### Calculated density, volume per atom and formation energy of crystals of two elements

Listed below are 16 crystals of two elements with their density, volume per atom and formation energy. The values were calculated in GPAW 26.7.0 at the PBE level.

```
crystal	structure	density (g/cm³)	volume per atom (Å³)	formation energy (eV/atom)
MnFe3	P4/mmm	8.123	11.37	0.046
NbRu3	Cu3Au type	11.165	14.73	-0.135
TaRu3	R-3m	13.606	14.77	-0.181
CrW2	P-3m1	15.378	15.11	0.443
Al3Cu	Cu3Au type	3.939	15.23	-0.046
Pd3Pt2	Immm	15.315	15.38	-0.019
Al5Pt	P4/mmm	5.713	15.99	-0.302
Zr2N	rutile	6.753	16.10	-1.268
Ti2Ga	P6_3/mmc	5.645	16.22	-0.395
HfGa8	I4/mmm	7.434	18.27	-0.053
Nb2O5	I4/mmm	3.326	18.96	-2.591
TiS2	Fd-3m	3.142	19.73	-1.285
PdSe2	Pa-3	7.129	20.53	-0.254
GaP	wurtzite	3.925	21.30	-0.406
SnSe	CsCl type	6.633	24.75	-0.173
SnS	rock salt	5.021	24.93	-0.411
```

The calculated formation energy was highest for CrW2 (0.443 eV/atom) and lowest for Nb2O5 (−2.591 eV/atom). In most cases, a higher formation energy went with a higher density. One counterexample was Al3Cu, whose formation energy of −0.046 eV/atom was higher than that of Zr2N, at −1.268 eV/atom. Its density, 3.939 g/cm³, was nevertheless lower than the 6.753 g/cm³ found for Zr2N.